**Data set of crystals with the zinc-blende structure: density and volume per atom**

This table lists the density and volume per atom of 16 crystals with the zinc-blende structure. All values were calculated with PBE in VASP.

```
crystal  density (g/cm³)  volume per atom (Å³)
NaH                  1.1                 17.46
CaCo                 2.6                 32.19
CaO                  2.6                 18.12
MgO                  2.7                 12.20
SrO                  3.9                 22.25
CdS                  4.6                 26.16
MoSn                 6.1                 29.30
CeC                  6.1                 20.71
NbMn                 6.1                 20.09
MoSb                 6.3                 28.76
TaAl                 6.4                 27.07
AlCo                 7.2                  9.93
RhC                  7.9                 12.02
TbW                  8.8                 32.35
PtTe                 9.8                 27.36
BePt                10.6                 16.00
```

Of the crystals listed, TbW has the largest volume per atom (32.35 Å³) and AlCo the smallest (9.93 Å³). The density and the volume per atom do not follow each other in any clear way here. The density follows directly from two numbers: the mean atomic mass and the volume per atom. Mass in u over volume in Å³, times 1.6605, gives g/cm³. Moving one element down a group of the periodic table while keeping the rest fixed gives MgO 12.20 Å³, CaO 18.12 Å³, SrO 22.25 Å³. The volume per atom grows at every step.

PBE usually gives volumes slightly larger than measured ones, and so densities that are slightly too low.